# Films that contain selenium and their mean nearest-neighbour distance, electron affinity and minimum direct gap

We tabulate the mean nearest-neighbour distance, electron affinity and minimum direct gap for 6 films that contain selenium. Every entry was calculated. The method is r2SCAN+D3(BJ), and the program is the unnamed code.

```
crystal          crystal structure    film  mean nearest-neighbour distance (Å)  electron affinity (eV)  minimum direct gap (eV)
SrAgBiSe3(010)              P2_1/m   8.4 Å                                2.724                    3.76                    1.678
NaAuSe(11-20)             P6_3/mmc   8.8 Å                                2.598                    3.10                    2.445
Sr5TeSe4(001)                 I4/m   9.4 Å                                3.103                    2.05                    2.627
Ag2SnSeS2(100)              Cmc2_1   6.1 Å                                2.424                    4.17                    1.908
BaSe2(010)                    C2/c   9.6 Å                                2.676                    3.25                    1.239
Ag2HgGeSe4(100)              I-42m  11.8 Å                                2.442                    5.08                    1.156
```

Crystals with a larger minimum direct gap mostly have a smaller electron affinity. This is a tendency, not a strict rule. An exception: Ag2SnSeS2(100) has a minimum direct gap of 1.908 eV, above the 1.239 eV of BaSe2(010). Its electron affinity, 4.17 eV, is larger than the 3.25 eV of BaSe2(010). Consider the 3 crystals that contain silver. On average their electron affinity is 4.34 eV. The other crystals average 2.80 eV.